### Table of electron affinity and minimum direct gap for films with (110) faces

Here are 9 films with (110) faces with their electron affinity and minimum direct gap, calculated with r2SCAN using VASP.

```
crystal,crystal structure,film,electron affinity (eV),minimum direct gap (eV)
CaBrCl(110),P2/m,14.2 Å,2.1,5.16
ThSiO4(110),I4_1/amd,7.6 Å,2.6,4.64
NaH(110),rock salt,10.2 Å,0.9,4.17
BN(110),zinc blende,7.6 Å,3.8,3.72
MgSe(110),zinc blende,8.4 Å,3.1,3.48
TiO2(110),rutile,13.0 Å,5.3,2.46
Ba2CaMoO6(110),Fm-3m,8.8 Å,3.1,2.22
ZnO(110),zinc blende,6.4 Å,4.4,1.71
AgInTe2(110),I-42d,9.1 Å,4.0,1.40
```

Broadly speaking, a crystal with a larger electron affinity has a smaller minimum direct gap, but the pattern is not strict. TiO2(110) and AgInTe2(110) go the other way. The electron affinity is 5.3 eV for TiO2(110) and 4.0 eV for AgInTe2(110), so larger for TiO2(110), but the minimum direct gap of TiO2(110) is larger, 2.46 eV against 1.40 eV. In terms of electron affinity, the range runs from 0.9 eV for NaH(110) up to 5.3 eV for TiO2(110).